# Computed minimum direct gap and effective hole mass for crystals of space group P3m1 that contain sulfur

All values in the table were calculated with PBEsol using GPAW. They cover the minimum direct gap and effective hole mass of 14 crystals of space group P3m1 that contain sulfur. Before these calculations, all structures were relaxed with PBE.

```
crystal     minimum direct gap (eV)  hole mass (mₑ)
CaBe2CS                         2.1            0.49
MgZn2Cd3S6                      1.3            0.40
Mg6TeSe2S3                      1.3            0.47
CdZnS2                          1.1            0.38
ZnPb2Te2S                       0.9            0.50
MgZn2HgS4                       0.9            0.42
MgPb2SeS2                       0.7            0.21
Zn3HgS4                         0.7            0.36
ZnCd5SeS5                       0.6            0.36
Zn2CdHgS4                       0.6            0.28
Mg2ZnTe2S                       0.5            0.34
GePb2SeS2                       0.4            0.18
MgZn3Te2S2                      0.4            0.23
ZnCdHgS3                        0.3            0.15
```

The effective hole mass follows the minimum direct gap in most cases: a larger minimum direct gap, a larger effective hole mass. MgZn2Cd3S6 and ZnPb2Te2S do not follow this: MgZn2Cd3S6 has the larger minimum direct gap (1.3 eV against 0.9 eV), but its effective hole mass is smaller (0.40 mₑ against 0.50 mₑ).